### Values of density and volume per atom for crystals that contain oxygen

We calculated density and volume per atom for 15 crystals that contain oxygen. The method was PBE and the program was VASP 6.6.1. The results are collected in the table below. One column needs no calculation at all. The mean atomic mass comes straight from the chemical formula.

```
crystal     structure  density (g/cm³)  volume per atom (Å³)  mean atomic mass (u)
Ta4O            Pm-3m             15.5                  15.8                147.96
Ni2O     antifluorite              6.9                  10.7                 44.46
Ge2SbO       P6_3/mmc              6.2                  19.1                 70.75
Cu3O2          I4/mmm              6.1                  12.2                 44.53
BeCdO2           P2_1              5.8                  10.9                 38.36
Sr4Ta2O        P4/nmm              5.8                  30.0                104.05
BaZr2O5            C2              5.6                  14.7                 49.97
Cu3O2            R-3m              5.5                  13.4                 44.53
RbZrO2          P-3m1              5.5                  15.7                 52.17
NbSiO4         P6/mmm              5.3                   9.6                 30.83
MgSn2O3         P-4m2              5.0                  17.0                 51.62
NiGe3O4          P4mm              4.6                  15.3                 42.57
CaO             Fd-3m              3.5                  13.2                 28.04
BaZrO3         P4/mmm              3.2                  29.1                 55.31
SiO2           P3_221              2.5                  13.4                 20.03
```

On the whole, a larger volume per atom goes with a higher mean atomic mass in this table. A few crystals may not follow this. The tendency does not hold everywhere. Take SiO2 and Ni2O. The volume per atom of SiO2 is 13.4 Å³ and that of Ni2O is 10.7 Å³, so SiO2 has the larger volume per atom. Even so, the mean atomic mass of SiO2 is lower than that of Ni2O, 20.03 u compared with 44.46 u. A further exception comes from BaZrO3 and Ta4O. Here BaZrO3 has a larger volume per atom of 29.1 Å³, while Ta4O has 15.8 Å³. Even so, the mean atomic mass of BaZrO3 is lower: 55.31 u against 147.96 u. Ta4O and RbZrO2 have nearly the same volume per atom, 15.8 Å³ and 15.7 Å³. Their values of mean atomic mass, however, differ clearly: 147.96 u against 52.17 u. Of all the crystals here, Sr4Ta2O has the largest volume per atom, with 30.0 Å³. The smallest volume per atom is found for NbSiO4, with 9.6 Å³.